Values of density, longitudinal speed of sound, volume per atom and estimated Vickers hardness in crystals of space group P31m

For 11 crystals of space group P31m I have put together the density, longitudinal speed of sound, volume per atom and estimated Vickers hardness below. None of these numbers are measured. They come from PET-OMAD-S calculations run in UPET.

\begin{tabular}{lrrrr}
\hline
crystal & density (g/cm³) & longitudinal speed of sound (km/s) & volume per atom (Å³) & estimated Vickers hardness (GPa) \\
\hline
AlB5N6 & 3.5 & 14.02 & 6.548 & 40.39 \\
Al5BN6 & 3.3 & 10.94 & 9.606 & 20.42 \\
Al6AsP2N3 & 3.1 & 7.49 & 15.289 & 6.95 \\
Al6As5N & 3.8 & 5.97 & 20.129 & 6.26 \\
GaIn5N6 & 6.8 & 5.60 & 14.763 & 8.69 \\
SiGe6Sn5 & 5.4 & 4.02 & 27.115 & 3.96 \\
GaIn5As6 & 5.5 & 3.99 & 27.269 & 3.85 \\
Al2Ga3InSb6 & 5.2 & 3.97 & 29.662 & 3.73 \\
In6Sb3AsP2 & 5.4 & 3.76 & 30.285 & 3.21 \\
AlGa3In2Sb6 & 5.4 & 3.72 & 30.568 & 3.41 \\
In6Sb3As2P & 5.5 & 3.65 & 30.823 & 3.06 \\
\hline
\end{tabular}

Of the crystals in the table, AlB5N6 has the highest estimated Vickers hardness (40.39 GPa) and In6Sb3As2P the lowest estimated Vickers hardness (3.06 GPa). On the whole, the volume per atom goes down as the estimated Vickers hardness goes up: where the estimated Vickers hardness is higher, the volume per atom is mostly smaller. The tendency does not hold for AlGa3In2Sb6 and In6Sb3AsP2. Although AlGa3In2Sb6 has a higher estimated Vickers hardness (3.41 GPa against 3.21 GPa), its volume per atom (30.568 Å³) is larger than that of In6Sb3AsP2 (30.285 Å³). The 5 crystals that contain nitrogen have a mean estimated Vickers hardness of 16.54 GPa, the others one of 3.54 GPa.